Outward shift of the neighbours, maximum shift of a host atom and maximum gap near the Fermi level of point defects in crystals that contain selenium

PBE calculations in GPAW 26.7.0 supplied the outward shift of the neighbours, maximum shift of a host atom and maximum gap near the Fermi level of the 10 point defects in crystals that contain selenium in the following table.

| crystal | crystal structure | defect | mean outward shift of neighbours (Å) | max. shift of a host atom (Å) | max. gap near the Fermi level (eV) |
|---|---|---|---|---|---|
| Zn2SeS | P-4m2 | S vacancy, −1% biaxial strain in the (001) plane, cell of 31 atoms | -0.07 | 0.7 | 1.87 |
| Bi3SbTe3Se3 | – | Te vacancy (next to 3 Bi), sheet, cell of 19 atoms | -0.06 | 0.1 | 0.41 |
| Ga2SeS | – | S-on-Se antisite, sheet, cell of 32 atoms | -0.03 | 0.0 | 2.01 |
| ZrHf2Se3S3 | – | S vacancy (next to 2 Hf and 1 Zr), sheet, cell of 26 atoms | 0.35 | 0.4 | 0.95 |
| Zn3CdSe2S2 | P3m1 | Zn vacancy (next to 4 Se), cell of 31 atoms | -0.09 | 0.2 | 1.22 |
| Zn2CdSe3 | P3m1 | Se vacancy (next to 3 Cd and 1 Zn), cell of 23 atoms | -0.27 | 0.5 | 1.22 |
| Ga2Se2S | P1 | S-on-Se antisite (site 3 of 4), cell of 30 atoms | -0.04 | 0.1 | 1.14 |
| ZnCd5Se5S | Pm | Cd vacancy (site 5 of 5), cell of 23 atoms | -0.11 | 0.2 | 0.73 |
| BiSbTe2Se | – | Te vacancy (next to 2 Bi and 1 Sb), sheet, cell of 19 atoms | -0.10 | 0.3 | 0.46 |
| AlGa5Se6 | – | Ga vacancy (site 3 of 3), sheet, cell of 35 atoms | -0.68 | 2.3 | 1.57 |

The maximum gap near the Fermi level and the maximum shift of a host atom show no evident connection here. A mean maximum gap near the Fermi level of 1.57 eV is found for the 3 crystals that contain gallium, and of 0.98 eV for the rest. The S-on-Se antisite in Ga2SeS shows the largest maximum gap near the Fermi level in the table (2.01 eV), the Te vacancy in Bi3SbTe3Se3 the smallest (0.41 eV).